Calculations with PBEsol in the unnamed code give the minimum optical phonon frequency, mean nearest-neighbour distance, density of states near the Fermi level and maximum zone-centre phonon frequency without LO shift of 11 crystals of two elements, collected in the table below.

<table>
<tr><th>crystal</th><th>structure</th><th>min. optical phonon at Γ (cm⁻¹)</th><th>mean nearest-neighbour distance (Å)</th><th>DOS within 0.2 eV of the Fermi level (states/eV per atom)</th><th>max. phonon at Γ, no LO shift (cm⁻¹)</th></tr>
<tr><td>Ta2Ag</td><td>CdI2 type</td><td>-29.5</td><td>2.61</td><td>0.74</td><td>150.1</td></tr>
<tr><td>CdAu5</td><td>F-43m</td><td>-45.3</td><td>2.86</td><td>0.25</td><td>240.9</td></tr>
<tr><td>NbRu</td><td>P4/mmm</td><td>133.4</td><td>2.72</td><td>1.16</td><td>153.9</td></tr>
<tr><td>Al2Co</td><td>antifluorite</td><td>280.7</td><td>2.43</td><td>0.62</td><td>331.7</td></tr>
<tr><td>Ta2S5</td><td>Cmmm</td><td>-105.7</td><td>2.37</td><td>0.53</td><td>417.8</td></tr>
<tr><td>TiSi2</td><td>Fddd</td><td>188.9</td><td>2.52</td><td>0.36</td><td>440.8</td></tr>
<tr><td>Th2Ge</td><td>I4/mcm</td><td>53.0</td><td>3.08</td><td>0.73</td><td>172.7</td></tr>
<tr><td>Si2Ge</td><td>Fddd</td><td>-83.2</td><td>2.59</td><td>0.44</td><td>255.7</td></tr>
<tr><td>Pd2Ir7</td><td>P-31m</td><td>84.6</td><td>2.68</td><td>1.17</td><td>216.5</td></tr>
<tr><td>CaCu2</td><td>I4/mmm</td><td>131.1</td><td>2.61</td><td>0.43</td><td>217.7</td></tr>
<tr><td>AlNi</td><td>Cmcm</td><td>65.1</td><td>2.37</td><td>0.42</td><td>409.2</td></tr>
</table>

As a rule, the maximum zone-centre phonon frequency without LO shift falls as the mean nearest-neighbour distance rises in this table. The tendency has exceptions, among them CdAu5 and Ta2Ag. Although the mean nearest-neighbour distance of CdAu5 is larger, at 2.86 Å against 2.61 Å, its maximum zone-centre phonon frequency without LO shift is higher: 240.9 cm⁻¹ against 150.1 cm⁻¹. TiSi2 and AlNi break the pattern too: TiSi2 has the larger mean nearest-neighbour distance of the two (2.52 Å against 2.37 Å), yet its maximum zone-centre phonon frequency without LO shift of 440.8 cm⁻¹ is higher than the 409.2 cm⁻¹ of AlNi. Among the phonon frequencies listed, negative values mark imaginary frequencies, and those indicate that the structure is not stable in its present form.